**Calculated band gaps for crystals of space group I-4**

Calculations with WC in Quantum ESPRESSO 7.5 gave the band gaps of the 7 crystals of space group I-4 listed here. Before these calculations, all structures had been relaxed using r2SCAN. The mean atomic mass came from the formula alone and needed no calculation.

| crystal | band gap (eV) | mean atomic mass (u) |
|---|---|---|
| Zr2HfTiO8 | 3.417 | 45 |
| Cd2SiGeP4 | 1.211 | 56 |
| MgCdSi2As4 | 1.064 | 62 |
| Al2CuAgTe4 | 0.994 | 92 |
| GaIn4Sb5 | 0.000 | 114 |
| GaIn4N5 | 0.000 | 60 |
| CuAgHgSnSe4 | 0.000 | 101 |

A higher mean atomic mass mostly went together with a smaller band gap. An exception was Al2CuAgTe4: its mean atomic mass of 92 u was higher than the 60 u of GaIn4N5, yet its band gap, 0.994 eV, was larger than that of GaIn4N5, 0.000 eV.